## Substitution energy, change in volume per atom, distance to the site's neighbours and maximum gap near the Fermi level of point defects in crystals that contain sulfur

Tabulated are calculated substitution energy, change in volume per atom, distance to the site's neighbours and maximum gap near the Fermi level (rev-vdW-DF2, VASP) for 15 point defects in crystals that contain sulfur.

```
crystal,crystal structure,defect,substitution energy (eV),change in volume (%),mean distance to neighbours (Å),max. gap near the Fermi level (eV)
TiS3,P2_1/m,"Sc-doped, cell of 32 atoms",-0.1,1.300,2.622,0.3
Hf2Se3S,P3m1,"Zr-doped, cell of 24 atoms",0.0,0.122,2.687,0.3
ZnSnS2,R-3m,"N-doped, cell of 32 atoms",1.5,-6.568,1.922,0.4
BiSI,Pnma,"Hf-doped, cell of 24 atoms",-1.3,1.192,2.438,1.7
MnPS3,C2/m,"Zn-doped, cell of 30 atoms",-0.2,-0.024,2.570,0.9
GeSb2S4,R3m,"Sn-doped, cell of 28 atoms",-0.4,-0.628,2.839,0.2
SiSn2S4,P2_1/c,"Au-doped, cell of 28 atoms",2.4,0.039,2.477,1.0
WSeS,P-3m1,"P-doped, cell of 24 atoms",1.1,-1.355,2.435,0.7
ZnPbS2,R3m,"F-doped, cell of 28 atoms",-1.0,-1.304,2.267,0.9
WMoS4,P-6m2,"Nb-doped, cell of 24 atoms",-0.5,0.251,2.440,0.8
Mo4Te5S3,Pm,"As-doped, cell of 24 atoms",1.8,-0.367,2.558,0.5
WMoSeS3,Cm,"Re-doped, cell of 24 atoms",1.9,-0.192,2.429,0.5
W2Se3S,P3m1,"P-doped, cell of 24 atoms",1.1,-1.317,2.435,0.7
ZrSnSeS3,P3m1,"Br-doped, cell of 24 atoms",-0.6,-0.289,2.803,0.6
Sn2SeS3,P3m1,"Al-doped, cell of 24 atoms",-0.7,-4.443,2.485,0.4
```

Here the distance to the site's neighbours does not follow the substitution energy in any evident way. The substitution energy ranges from -1.3 eV for Hf-doped BiSI to 2.4 eV for Au-doped SiSn2S4. Defect energies are for neutral defects, with atoms exchanged with the pure elements.